Crystals of two elements: volume per atom and density

The table lists the volume per atom and density of 16 crystals of two elements, calculated with PBE0 in the unnamed code. No calculation is needed for the mean atomic mass, which follows from the composition given by the formula.

| crystal | structure | mean atomic mass (u) | volume per atom (Å³) | density (g/cm³) |
|---|---|---|---|---|
| PbTe | rock salt | 167 | 34.66 | 8.0 |
| PbSe | rock salt | 143 | 29.43 | 8.1 |
| PbS | rock salt | 120 | 26.66 | 7.5 |
| InPd | CsCl type | 111 | 17.51 | 10.5 |
| NbTe | WC type | 110 | 21.06 | 8.7 |
| CuPd | R-3m | 85 | 13.56 | 10.4 |
| HfO2 | P4_2/nmc | 70 | 11.09 | 10.5 |
| SnO | P4/nmm | 67 | 18.19 | 6.1 |
| ZnCu | CsCl type | 64 | 13.08 | 8.2 |
| BaF2 | fluorite | 58 | 19.86 | 4.9 |
| Mg2Sn | antifluorite | 56 | 25.74 | 3.6 |
| ZrO2 | Pca2_1 | 41 | 11.28 | 6.0 |
| TiAl | CsCl type | 37 | 15.74 | 3.9 |
| AlN | rock salt | 20 | 8.18 | 4.2 |
| SiO2 | P3_221 | 20 | 12.63 | 2.6 |
| BN | P6_3/mmc | 12 | 8.97 | 2.3 |

Among these crystals, PbTe has the largest volume per atom (34.66 Å³) and AlN the smallest volume per atom (8.18 Å³). A larger volume per atom is, for most entries, accompanied by a higher mean atomic mass. Compared with CuPd, Mg2Sn combines a larger volume per atom (25.74 Å³ versus 13.56 Å³) with a lower mean atomic mass (56 u versus 85 u), contrary to the tendency stated above. The comparison of TiAl with HfO2 also departs from the trend. Although the volume per atom of TiAl is larger (15.74 Å³ compared with 11.09 Å³), its mean atomic mass of 37 u is lower than the 70 u found for HfO2. The mean volume per atom is 30.25 Å³ for the 3 crystals that contain lead and 15.15 Å³ for all other crystals in the table.